## Maximum atomic spin moments of crystals that contain lithium

For 9 crystals that contain lithium I calculated the maximum atomic spin moments with r2SCAN, using VASP 6.6.1. The results are in the table below. Structure relaxation was done earlier with PBE, and I kept those structures here. The mean atomic mass column comes from the chemical formula alone.

\begin{tabular}{lrr}
\hline
crystal & mean atomic mass (u) & max. spin moment of an atom (μB) \\
\hline
K2LiOs2O6 (R-3) & 51 & 0.437 \\
LiMn (CsCl type) & 31 & 4.224 \\
Li3Fe (Cu3Au type) & 19 & 3.179 \\
LiFeAs (P4/nmm) & 46 & 2.270 \\
LiNiF4 (Cmmm) & 24 & 0.900 \\
SrLiTiH6 (F-43m) & 16 & 0.763 \\
BaLiTiH6 (F-43m) & 22 & 0.783 \\
Li2CuW2O8 (P-1) & 44 & 0.668 \\
LiV2O4 (P2/m) & 25 & 1.545 \\
\hline
\end{tabular}

Maximum atomic spin moment ranges from 0.437 μB for K2LiOs2O6 up to 4.224 μB for LiMn. In this set, mean atomic mass and maximum atomic spin moment do not seem to be related in any clear way. For the crystals that contain oxygen, 3 in all, the maximum atomic spin moment averages 0.883 μB. For the remaining ones it averages 2.020 μB.